Using MACE-MPA-0+D3(BJ) calculations run in MACE, the defect formation energy and maximum shift of a host atom were determined for 8 point defects in crystals that contain tellurium. The results are shown below.

| crystal | crystal structure | defect | defect formation energy (eV) | max. shift of a host atom (Å) |
|---|---|---|---|---|
| WMoTeSe3 | P3m1 | Se vacancy (site 3 of 3), cell of 23 atoms | 3.0 | 0.1 |
| Sb2Te2O | C2/m | O vacancy, cell of 29 atoms | 3.0 | 0.6 |
| MgCdTe2 | P3m1 | Mg vacancy, cell of 35 atoms | 2.4 | 0.3 |
| NaBiTeSe | R3m | Bi-on-Te antisite, cell of 28 atoms | 1.2 | 0.1 |
| HfGeTe4 | Cmc2_1 | Ge interstitial, cell of 37 atoms | 1.2 | 0.2 |
| Ga3InTe2Se2 | P3m1 | In interstitial, cell of 33 atoms | 0.9 | 0.2 |
| Ga2In2Te5S | Cm | Ga interstitial, cell of 31 atoms | 0.4 | 0.8 |
| Cd6TeS5 | P3m1 | Li interstitial, cell of 37 atoms | -0.9 | 0.2 |

Within this set, the maximum shift of a host atom of a crystal gives little indication of its defect formation energy. The 3 crystals that contain selenium have a mean maximum shift of a host atom of 0.1 Å, while the mean for the remaining crystals is 0.4 Å. Only neutral defects are treated, and their energies are taken relative to the pure elements with which atoms are exchanged.